The table that follows gathers 13 crystals that contain magnesium together with their mean nearest-neighbour distance and density of states near the Fermi level. The values are not measured but calculated, with r2SCAN as implemented in VASP.

| crystal | mean nearest-neighbour distance (Å) | DOS within 0.2 eV of the Fermi level (states/eV per atom) |
|---|---|---|
| La2MgAu2Sn (P3m1) | 2.93 | 0.71 |
| LuYMgOs (F-43m) | 3.02 | 0.58 |
| Mg3GaAs (Pm-3m) | 2.69 | 0.48 |
| Li6MgZn (P4/mmm) | 2.83 | 0.40 |
| MgAl (P4/mmm) | 2.97 | 0.38 |
| LiMg2Ag (Heusler) | 2.87 | 0.32 |
| MgAu3 (Cu3Au type) | 2.90 | 0.30 |
| MgAlIr2 (Heusler) | 2.62 | 0.24 |
| MgAg2Pb (P6_3/mmc) | 2.83 | 0.22 |
| MgHg2O3 (P-3m1) | 2.29 | 0.20 |
| Mg2PtSn (P6_3/mmc) | 2.71 | 0.19 |
| MgAlB4 (Immm) | 1.97 | 0.12 |
| YMg2SbC (P4/mmm) | 2.46 | 0.09 |

Looking down the table, I see that the crystals with a higher density of states near the Fermi level mostly show a larger mean nearest-neighbour distance too. Consider Mg3GaAs and MgAu3. The density of states near the Fermi level is 0.48 states/eV per atom for Mg3GaAs and 0.30 states/eV per atom for MgAu3, so Mg3GaAs has the higher density of states near the Fermi level. Its mean nearest-neighbour distance, however, is smaller: 2.69 Å, as against 2.90 Å. The density of states near the Fermi level ranges from 0.09 states/eV per atom for YMg2SbC to 0.71 states/eV per atom for La2MgAu2Sn.